Computed net spin moment per atom and work function of films with (110) faces

For 10 films with (110) faces, the table gives net spin moment per atom and work function. The values come from LDA calculations run in VASP 6.6.1. The crystal structures were relaxed beforehand with PBEsol.

```
crystal,crystal structure,film,net moment per atom (μB),work function (eV)
Fe2CoNi(110),P4/mmm,4.1 Å,2.0,5.1
Fe3Si(110),Fm-3m,3.9 Å,1.5,5.1
FeNi(110),P4/mmm,10.5 Å,1.6,5.0
Ni2Cu5(110),–,"9 Å, Ni at the surface",0.1,4.9
Zn2CuPbO4(110),–,"8 Å, Pb at the surface",0.1,4.8
MnRh2Sn(110),Heusler,6.6 Å,1.1,4.8
AlCoCu(110),half-Heusler,7.7 Å,0.5,4.7
MnNi2Sn(110),Heusler,8.4 Å,1.0,4.7
LiTiFePt(110),F-43m,6.2 Å,0.3,4.1
Sc2TiN3(110),–,"10 Å, Ti at the surface",0.1,4.0
```

The 4 crystals that contain iron have a mean net spin moment per atom of 1.4 μB, the others one of 0.5 μB. As a rule, the entries with a larger net spin moment per atom are also those with a larger work function. MnNi2Sn(110) and Ni2Cu5(110) go against this: MnNi2Sn(110) has the larger net spin moment per atom of the two (1.0 μB against 0.1 μB), yet its work function is smaller, 4.7 eV against 4.9 eV.